Table of surface energy and mean nearest-neighbour distance for films that contain aluminium

This table covers 7 films that contain aluminium. For each crystal it gives surface energy and mean nearest-neighbour distance, as calculated with EAM in LAMMPS.

| crystal | crystal structure | film | surface energy (J/m²) | mean nearest-neighbour distance (Å) |
|---|---|---|---|---|
| AlPb(100) | C2/m | 5.3 Å | 0.5 | 2.90 |
| Al7Cu(110) | Pmmm | 4.6 Å | 1.0 | 2.74 |
| AlAg3(100) | Pmmn | 9.2 Å | 0.9 | 2.83 |
| Al3Cu(010) | C2/m | 7.0 Å | 1.3 | 2.69 |
| MgAl2(10-11) | P-3m1 | 10.1 Å | 0.7 | 2.88 |
| AlNiCu2(11-20) | P3m1 | 5.3 Å | 1.6 | 2.51 |
| TiAl2(100) | Cmmm | 3.9 Å | 1.2 | 2.80 |

The mean nearest-neighbour distance ranges from 2.51 Å for AlNiCu2(11-20) to 2.90 Å for AlPb(100). A larger mean nearest-neighbour distance mostly goes with a lower surface energy. This is a tendency, not a strict rule. Compare TiAl2(100) with Al7Cu(110). The mean nearest-neighbour distance of TiAl2(100) is larger: 2.80 Å against 2.74 Å. The surface energy of TiAl2(100) is higher: 1.2 J/m² against 1.0 J/m².